## Crystals of space group R-3m: mean nearest-neighbour distance, density and minimum direct gap

For 8 crystals of space group R-3m I computed the mean nearest-neighbour distance, density and minimum direct gap with AM05 in VASP 6.6.1, and the results are collected in the table below.

```
crystal     mean nearest-neighbour distance (Å)  density (g/cm³)  minimum direct gap (eV)
Y3InN4                                     2.39            6.564                     1.39
Sc3Al2N5                                   2.14            4.283                     1.42
Zn2GaIn3O8                                 2.04            6.544                     1.49
B                                          1.72            2.511                     1.67
Y2In3N5                                    2.36            7.442                     1.35
Y2Al3N5                                    2.16            5.119                     1.48
Y2Ga3N5                                    2.22            6.699                     1.69
B6P                                        1.76            2.622                     2.43
```

Crystals with a larger mean nearest-neighbour distance tend to have a higher density as well, though the trend is not strict. One pair that goes against the trend is Y3InN4 and Y2In3N5. The mean nearest-neighbour distance is 2.39 Å for Y3InN4 and 2.36 Å for Y2In3N5, while the density is 6.564 g/cm³ and 7.442 g/cm³, so the density of Y3InN4 is lower despite its larger mean nearest-neighbour distance. The mean nearest-neighbour distance spans from 1.72 Å for B up to 2.39 Å for Y3InN4.